### Computed minimum optical phonon frequency, Young's modulus and density for crystals of space group Cm that contain carbon

The table lists the minimum optical phonon frequency, Young's modulus and density of 13 crystals of space group Cm that contain carbon, calculated with GFN1-xTB in tblite.

```
crystal     min. optical phonon at Γ (cm⁻¹)  Young's modulus (GPa)  density (g/cm³)
Si2Ge3C5                                140                  274.4            4.570
Si5PbC6                                 102                  290.8            4.808
SiSnC8                                  160                  483.0            5.115
HfTi5C3N3                               122                  306.1            6.996
Si5Ge4SnC2                               67                  116.0            4.187
Si5Ge4PbC2                               61                  114.9            4.673
TaSi4C5                                  55                  221.9            4.972
Si3SnC4                                 134                  287.1            4.442
Si5Ge5PbC                                51                  100.8            4.559
Ti5WC3                                  129                  222.9            6.913
HfTaSi8C10                               87                  227.4            4.867
HfSi4C5                                  93                  223.5            4.787
Si4GeC5                                 184                  322.8            3.550
```

In most cases, the higher the Young's modulus, the higher the minimum optical phonon frequency. Compared with Si2Ge3C5, HfTi5C3N3 has a higher Young's modulus (306.1 GPa versus 274.4 GPa) and yet a lower minimum optical phonon frequency (122 cm⁻¹ versus 140 cm⁻¹).